Table of net spin moment per atom and volume per atom for crystals that contain nickel

The 8 crystals that contain nickel in this table are compared by net spin moment per atom and volume per atom. The calculations used PBE and were run in VASP 6.6.1.

| crystal | structure | net moment per atom (μB) | volume per atom (Å³) |
|---|---|---|---|
| MnFe2CoNi2 | P2/m | 1.96 | 11.69 |
| Ni5Pd3 | I4/mmm | 0.58 | 12.71 |
| BaSrCoNiO5 | Pmmm | 0.48 | 13.06 |
| La7Co4Ni12 | I-42m | 0.16 | 16.82 |
| K5NiP2 | P6_3/mmc | 0.13 | 31.78 |
| Mg2NiAgSb2 | I-4c2 | 0.00 | 20.63 |
| YNiSi3 | Cmmm | 0.00 | 16.36 |
| Ca6Ni2Sn7 | C2/m | 0.00 | 26.50 |

Of the crystals listed, K5NiP2 has the largest volume per atom, 31.78 Å³, and MnFe2CoNi2 has the smallest, 11.69 Å³. As a rule, a larger net spin moment per atom goes with a smaller volume per atom, though not in every case. K5NiP2 and Mg2NiAgSb2 run against this tendency. Although the net spin moment per atom of K5NiP2 is larger, 0.13 μB as against 0.00 μB, its volume per atom (31.78 Å³) is larger than that of Mg2NiAgSb2 (20.63 Å³). The mean volume per atom is 13.86 Å³ for the 3 crystals that contain cobalt and 21.60 Å³ for all others.